The following table contains 11 films with (100) faces. For each, the mean nearest-neighbour distance and surface energy were computed with r2SCAN in VASP 6.6.1.

\begin{tabular}{lrrrr}
\hline
crystal & crystal structure & film & mean nearest-neighbour distance (Å) & surface energy (J/m²) \\
\hline
BiPO4(100) & Cmcm & 10.5 Å & 1.67 & 0.5 \\
Sc3InN4(100) & I4/mmm & 6.8 Å & 2.22 & 1.2 \\
Ga2In3P5(100) & C2 & 4.5 Å & 2.38 & 1.2 \\
TiNbSi3Ge(100) & C2 & 4.2 Å & 2.56 & 1.5 \\
Cu3Sn(100) & Pmmn & 6.4 Å & 2.61 & 1.0 \\
LaIrGe3(100) & I4mm & 4.4 Å & 2.61 & 1.1 \\
Cd5Se4S(100) & Immm & 7.9 Å & 2.63 & 0.6 \\
AgAu3Pd2(100) & C2/m & 4.6 Å & 2.81 & 1.1 \\
NaZnSb(100) & P4/nmm & 8.8 Å & 2.82 & 0.4 \\
K2Au3(100) & Immm & 9.7 Å & 2.95 & 0.4 \\
Cs2PdI6(100) & I4/mmm & 17.7 Å & 2.98 & 0.1 \\
\hline
\end{tabular}

In general, the mean nearest-neighbour distance is smaller where the surface energy is higher, with some exceptions. One departure from the trend concerns LaIrGe3(100) and BiPO4(100). With a surface energy of 1.1 J/m², LaIrGe3(100) lies above BiPO4(100) at 0.5 J/m², but its mean nearest-neighbour distance, 2.61 Å, is larger than that of BiPO4(100), 1.67 Å. No crystal in the table exceeds the mean nearest-neighbour distance of Cs2PdI6(100), which is 2.98 Å, and none falls below that of BiPO4(100), which is 1.67 Å.